**Calculated defect formation energy and outward shift of the neighbours of point defects in crystals that contain arsenic**

The defect formation energy and outward shift of the neighbours of 7 point defects in crystals that contain arsenic were calculated with PBE in Quantum ESPRESSO 7.5 and are listed below.

| crystal | crystal structure | defect | defect formation energy (eV) | mean outward shift of neighbours (Å) |
|---|---|---|---|---|
| Na2AuAs | Cmcm | Au vacancy, cell of 31 atoms | 1.287 | 0.0 |
| Ga2SbAs | R3m | Sb-on-Ga antisite (next to 3 As and 1 Sb), cell of 28 atoms | 1.560 | 0.2 |
| GaIn3As4 | P-43m | As-on-Ga antisite, cell of 32 atoms | 1.651 | 0.1 |
| In2SbAs | P3m1 | In-on-As antisite, cell of 36 atoms | 1.645 | 0.1 |
| AlGaIn2As4 | P-42m | Al-on-In antisite, cell of 32 atoms | -0.488 | -0.1 |
| Ga4As3N | P-43m | Ga vacancy, cell of 31 atoms | 2.273 | 0.4 |
| Ga2InAs3 | Imm2 | Ga vacancy, cell of 29 atoms | 3.188 | -0.2 |

Of all entries, the Ga vacancy in Ga2InAs3 has the highest defect formation energy and the Al-on-In antisite in AlGaIn2As4 the lowest: 3.188 eV and -0.488 eV. Sorting by defect formation energy gives no clear order in the outward shift of the neighbours.

Defects: neutral. Reference for exchanged atoms: the pure elements.